For 13 titanium vacancies, the table gives the outward shift of the neighbours and maximum shift of a host atom as calculated with GFN1-xTB using tblite 0.8.0.

| crystal | crystal structure | defect | mean outward shift of neighbours (Å) | max. shift of a host atom (Å) |
|---|---|---|---|---|
| Ti | hcp | Ti vacancy, cell of 35 atoms | -0.006 | 0.013 |
| HfTi7N4 | Amm2 | Ti vacancy (site 3 of 4), cell of 23 atoms | 0.006 | 0.157 |
| Ti2C | Fd-3m | Ti vacancy, cell of 23 atoms | 0.076 | 0.081 |
| Ti4CN3 | R-3m | Ti vacancy (next to 3 C and 3 N), cell of 31 atoms | 0.079 | 0.089 |
| Ti2VCN2 | P3m1 | Ti vacancy (next to 6 N), cell of 23 atoms | 0.094 | 0.107 |
| TiN | I4/mmm | Ti vacancy, +0.75% biaxial strain in the (001) plane, cell of 53 atoms | 0.108 | 0.119 |
| Ti2CN | R-3m | Ti vacancy, +1.5% biaxial strain in the (0001) plane, cell of 27 atoms | 0.110 | 0.141 |
| Ti5CN4 | C2/m | Ti vacancy (next to 1 C and 5 N), cell of 29 atoms | 0.111 | 0.130 |
| HfTi4C2N3 | Cm | Ti vacancy (site 1 of 4), cell of 29 atoms | 0.113 | 0.144 |
| Ti5C2N3 | R-3m | Ti vacancy (site 2 of 3), cell of 39 atoms | 0.130 | 0.130 |
| HfTi3C2N2 | P4/mmm | Ti vacancy (next to 2 C and 4 N), cell of 31 atoms | 0.148 | 0.245 |
| TiS2 | Fd-3m | Ti vacancy, cell of 23 atoms | 0.314 | 0.766 |
| Ti3SeS5 | – | Ti vacancy (next to 5 S and 1 Se), sheet, cell of 26 atoms | 0.324 | 1.586 |

The maximum shift of a host atom and the outward shift of the neighbours mostly rise together across the table. The Ti vacancy in HfTi7N4 runs against this: its maximum shift of a host atom is larger than that of the Ti vacancy in TiN (0.157 Å against 0.119 Å), yet its outward shift of the neighbours is smaller (0.006 Å against 0.108 Å). The maximum shift of a host atom ranges from 0.013 Å for the Ti vacancy in Ti to 1.586 Å for the Ti vacancy in Ti3SeS5.